**Minimum direct gap and refractive index at 589 nm of crystals that contain germanium**

The table gives minimum direct gap and refractive index at 589 nm for 10 crystals that contain germanium, calculated with r2SCAN+rVV10 in VASP 6.6.1.

```json
[
  {"crystal": "Sc2Ge2O5 (P-3m1)", "minimum direct gap (eV)": 1.100, "refractive index at 589 nm": 2.736},
  {"crystal": "Ge3SnO6 (R3)", "minimum direct gap (eV)": 3.570, "refractive index at 589 nm": 2.163},
  {"crystal": "In2Ge2O5 (P-3m1)", "minimum direct gap (eV)": 0.605, "refractive index at 589 nm": 2.929},
  {"crystal": "PdGeO3 (C2/m)", "minimum direct gap (eV)": 1.115, "refractive index at 589 nm": 2.399},
  {"crystal": "Mg2ZnGe3O6 (Pm)", "minimum direct gap (eV)": 1.958, "refractive index at 589 nm": 2.816},
  {"crystal": "PdGeS3 (C2/m)", "minimum direct gap (eV)": 1.675, "refractive index at 589 nm": 3.622},
  {"crystal": "PdGeTe3 (C2/m)", "minimum direct gap (eV)": 0.282, "refractive index at 589 nm": 3.614},
  {"crystal": "GeH4 (P2_12_12_1)", "minimum direct gap (eV)": 6.345, "refractive index at 589 nm": 1.711},
  {"crystal": "Lu2Ge2O5 (P-3m1)", "minimum direct gap (eV)": 0.983, "refractive index at 589 nm": 2.737},
  {"crystal": "GePb5O8 (P-1)", "minimum direct gap (eV)": 2.727, "refractive index at 589 nm": 2.682}
]
```

Crystals with a larger minimum direct gap mostly have a lower refractive index at 589 nm. An exception is PdGeS3. Its minimum direct gap, 1.675 eV, is larger than that of Lu2Ge2O5, 0.983 eV, but its refractive index at 589 nm, 3.622, is higher than the 2.737 of Lu2Ge2O5. The highest refractive index at 589 nm is that of PdGeS3, at 3.622, and the lowest is that of GeH4, at 1.711. Mean refractive index at 589 nm: 3.212 for the 3 crystals that contain palladium, 2.539 for the others.